**Maximum zone-centre phonon frequency without LO shift and elastic constant C12 of crystals of two elements**

This table covers 7 crystals of two elements. For each crystal it gives the maximum zone-centre phonon frequency without LO shift and elastic constant C12. The values come from calculations with PET-OMat-S in UPET.

```
crystal             max. phonon at Γ, no LO shift (cm⁻¹)  C12 (GPa)
NbB2 (P6/mmm)                                     767.08       87.6
Co2As (P4/nmm)                                    318.78       96.2
LaRh5 (P6/mmm)                                    239.46      122.2
Mn3Ge (Cu3Au type)                                306.33      144.3
W3Mo4 (R3m)                                       214.69      192.2
TiW4 (R-3m)                                       276.70      195.1
Nb2Ru3 (R-3m)                                     212.46      210.3
```

The highest maximum zone-centre phonon frequency without LO shift in the table belongs to NbB2, at 767.08 cm⁻¹. The lowest belongs to Nb2Ru3, at 212.46 cm⁻¹. Compare the elastic constant C12 with the maximum zone-centre phonon frequency without LO shift. Where the elastic constant C12 is higher, the maximum zone-centre phonon frequency without LO shift tends to be lower. An exception is Mn3Ge. Its elastic constant C12 of 144.3 GPa is higher than the 122.2 GPa of LaRh5. Its maximum zone-centre phonon frequency without LO shift of 306.33 cm⁻¹ is higher than the 239.46 cm⁻¹ of LaRh5.